For 10 crystals that contain gadolinium we calculated the band gap and net spin moment per atom with PBEsol, using the unnamed code, and collected the results in the table below.

```
crystal     structure  band gap (eV)  net moment per atom (μB)
Th2GdFe9          R3m          0.000                       2.0
GdFe3            R-3m          0.000                       2.9
GdBi        rock salt          0.000                       3.5
GdScO3           Pnma          3.283                       1.4
GdYCuO4          Cmcm          0.000                       1.0
GdLu4Y3O12         Pm          3.041                       0.3
LiGdSe2          R-3m          1.016                       1.8
Gd2AlGaO6          Cm          1.208                       1.4
Gd3GaO6            R3          3.139                       2.1
GdScCuO4         Cmcm          0.000                       1.0
```

The band gap and the net spin moment per atom do not follow each other in any clear way here. Averaging the band gap over the 6 crystals that contain oxygen gives 1.778 eV. The same average over the other crystals gives 0.254 eV.